Listed below are the surface energy and mean nearest-neighbour distance of 16 films that contain cadmium. All values are calculated, with PET-OMat-S+D3(BJ) as the method and UPET as the program.

```
crystal             crystal structure    film  surface energy (J/m²)  mean nearest-neighbour distance (Å)
Mg2CdO3(110)                   I4/mmm   6.7 Å                  0.873                               2.1254
BeCdSeS(11-20)                    R3m   7.7 Å                  0.503                               2.1944
Zn3CdS4(11-20)                   P3m1   7.8 Å                  0.568                               2.3133
Zn3Cd2SeS4(11-20)                 R3m   4.0 Å                  0.467                               2.3417
Zn2CdSeS2(11-20)                 P3m1   7.9 Å                  0.466                               2.3571
CdHgS2(10-10)                  P6_3mc   3.6 Å                  0.368                               2.4735
ZnCdSe2(11-20)                    R3m   8.4 Å                  0.441                               2.4768
Cd4HgS5(11-20)                    R3m   8.4 Å                  0.503                               2.4918
CdHgSeS(11-20)                    R3m   8.5 Å                  0.381                               2.5287
CdSe(10-10)                  wurtzite  11.2 Å                  0.407                               2.6129
ZnCd3Te2Se2(11-20)               P3m1   8.9 Å                  0.285                               2.6176
MgZnCd3Te5(11-20)                 R3m   4.5 Å                  0.343                               2.7129
Cd5Te4Se(11-20)                   R3m   4.5 Å                  0.322                               2.7250
CdSiBi2(110)                    I-42d   6.9 Å                  0.413                               2.7358
HgCdTe2(11-20)                    R3m   4.6 Å                  0.275                               2.7722
CdHg2Te3(010)                    Imm2  20.8 Å                  0.270                               2.8093
```

Of the crystals in the table, Mg2CdO3(110) has the highest surface energy, at 0.873 J/m², and CdHg2Te3(010) the lowest, at 0.270 J/m². Crystals with a higher surface energy tend to have a smaller mean nearest-neighbour distance, although the relation is not strict. The comparison of CdSiBi2(110) with CdHgS2(10-10) runs against this tendency. Although the surface energy of CdSiBi2(110) is higher, at 0.413 J/m² compared with 0.368 J/m², its mean nearest-neighbour distance of 2.7358 Å is larger than the 2.4735 Å of CdHgS2(10-10). Taking separately the 5 crystals that contain tellurium, one obtains a mean surface energy of 0.299 J/m². The other crystals give a mean of 0.490 J/m².